The values of density of states near the Fermi level, substitution energy, distance to the site's neighbours and change in volume per atom in this table are calculated, not measured. They come from PBE runs in GPAW for 10 germanium-doped crystals.

| crystal | crystal structure | defect | DOS within 0.4 eV of the Fermi level (states/eV per atom) | substitution energy (eV) | mean distance to neighbours (Å) | change in volume (%) |
|---|---|---|---|---|---|---|
| LiInSn | half-Heusler | Ge-doped, cell of 24 atoms | 0.2 | 0.711 | 2.87 | -0.809 |
| Li2Mg3As2S | P4/mmm | Ge-doped, cell of 32 atoms | 0.2 | 1.467 | 2.80 | 0.483 |
| Hf3As2S3 | P-62m | Ge-doped, cell of 24 atoms | 0.2 | 1.080 | 2.89 | -0.092 |
| NiSi2 | fluorite | Ge-doped, cell of 24 atoms | 0.3 | 0.428 | 2.41 | 1.073 |
| CoSi2 | fluorite | Ge-doped, cell of 24 atoms | 0.4 | 0.684 | 2.36 | 0.967 |
| Nb2AlC | P6_3/mmc | Ge-doped, cell of 32 atoms | 0.4 | 0.069 | 2.98 | -0.218 |
| ZrTiSi2 | Pmn2_1 | Ge-doped, cell of 32 atoms | 0.4 | 0.352 | 2.69 | 0.463 |
| Ga2Pt | I4/mmm | Ge-doped, −0.8% biaxial strain in the (001) plane, cell of 24 atoms | 0.4 | 0.376 | 2.59 | 0.443 |
| AlMo3 | Pm-3n | Ge-doped, cell of 32 atoms | 0.5 | 0.232 | 2.78 | -0.047 |
| La6GaAs | P4/mmm | Ge-doped, cell of 32 atoms | 1.2 | 0.671 | 3.46 | 0.348 |

- The change in volume per atom is largest for Ge-doped NiSi2, with 1.073 %. It is smallest for Ge-doped LiInSn, with -0.809 %.
- Crystals with a larger change in volume per atom mostly have a smaller distance to the site's neighbours. The tendency has exceptions.
- Ge-doped La6GaAs has a larger change in volume per atom than Ge-doped LiInSn, at 0.348 % against -0.809 %. Yet its distance to the site's neighbours is larger, at 3.46 Å against 2.87 Å.
- One more exception comes from Ge-doped Li2Mg3As2S and Ge-doped Ga2Pt. Although the change in volume per atom of Ge-doped Li2Mg3As2S is larger at 0.483 %, compared with 0.443 % for Ge-doped Ga2Pt, the distance to the site's neighbours of Ge-doped Li2Mg3As2S is larger at 2.80 Å, compared with 2.59 Å for Ge-doped Ga2Pt.
- Split the table into the 3 crystals that contain silicon and the rest. The mean change in volume per atom is 0.834 % for the first group and 0.015 % for the second.

Only neutral defects are considered. Their energies assume exchange of atoms with the pure elements.